In this example, CP2K and PBE were used to calculate the density and mean nearest-neighbour distance for 11 crystals that contain zirconium, and the results are collected in the table below. Only the mean atomic mass is not calculated here. It is simply derived from the formula of each crystal.

| crystal | mean atomic mass (u) | density (g/cm³) | mean nearest-neighbour distance (Å) |
|---|---|---|---|
| ZrSiO4 (Pmc2_1) | 31 | 2.87 | 1.761 |
| ZrSiGeSnO8 (I-4) | 37 | 5.70 | 1.805 |
| Ca2ZrTiO6 (Amm2) | 32 | 3.86 | 2.002 |
| Li2ZrO3 (C2/c) | 26 | 4.06 | 2.092 |
| Ba2ZrHfAg4O8 (P-1) | 69 | 6.12 | 2.144 |
| LiZr2BiO6 (P4/mmm) | 49 | 5.78 | 2.230 |
| ZrHfW2P4 (Pmm2) | 95 | 9.73 | 2.511 |
| ZrSi2Ge4Pb (Pm) | 81 | 5.78 | 2.575 |
| ZrNb3Si4 (Pmm2) | 60 | 6.07 | 2.627 |
| ZrNi (Cmcm) | 75 | 7.37 | 2.657 |
| ZrNbGe2 (Immm) | 82 | 7.45 | 2.711 |

The largest mean nearest-neighbour distance belongs to ZrNbGe2, at 2.711 Å. At the other end sits ZrSiO4, whose mean nearest-neighbour distance of 1.761 Å is the smallest in the table. As a general pattern, the density tends to be higher where the mean nearest-neighbour distance is larger. Some crystals may not follow it. Not every pair follows it. Compare ZrSi2Ge4Pb and Ba2ZrHfAg4O8: the mean nearest-neighbour distance of ZrSi2Ge4Pb is 2.575 Å, that of Ba2ZrHfAg4O8 is 2.144 Å, but for the density we find 5.78 g/cm³ for ZrSi2Ge4Pb and 6.12 g/cm³ for Ba2ZrHfAg4O8, so the density of ZrSi2Ge4Pb is lower.